Selected crystals of space group Pm that contain lead and their calculated band gap and formation energy

The following table presents the band gap and formation energy of 12 crystals of space group Pm that contain lead, as calculated with PBEsol using Quantum ESPRESSO.

\begin{tabular}{lrr}
\hline
crystal & band gap (eV) & formation energy (eV/atom) \\
\hline
Cs3KPb2O6 & 1.510 & -1.2826 \\
GeSnPb3C3 & 0.000 & 1.1893 \\
Ge5Pb3 & 0.000 & 0.2678 \\
Si4GePbN8 & 1.450 & -0.5496 \\
Zr2TiPb3O9 & 2.507 & -2.4938 \\
SiGePb4C2 & 0.000 & 1.0651 \\
CaHfTiPbO6 & 2.808 & -2.8853 \\
CsK3Pb2O6 & 1.366 & -1.2815 \\
Si2Pb9C5 & 0.000 & 0.7950 \\
Pb2TeSeO6 & 2.488 & -1.0596 \\
Si5Ge4PbC2 & 0.000 & 0.2660 \\
Mg2In2HgPb & 0.000 & -0.0903 \\
\hline
\end{tabular}

The formation energy and the band gap vary largely in opposite directions: a higher formation energy usually coincides with a smaller band gap. A counterexample is provided by Si4GePbN8 and CsK3Pb2O6. With a formation energy of −0.5496 eV/atom, Si4GePbN8 exceeds the −1.2815 eV/atom of CsK3Pb2O6 in this respect, yet its band gap is larger: 1.450 eV, as opposed to 1.366 eV for CsK3Pb2O6. The values of the formation energy span the interval between −2.8853 eV/atom, found for CaHfTiPbO6, and 1.1893 eV/atom, found for GeSnPb3C3.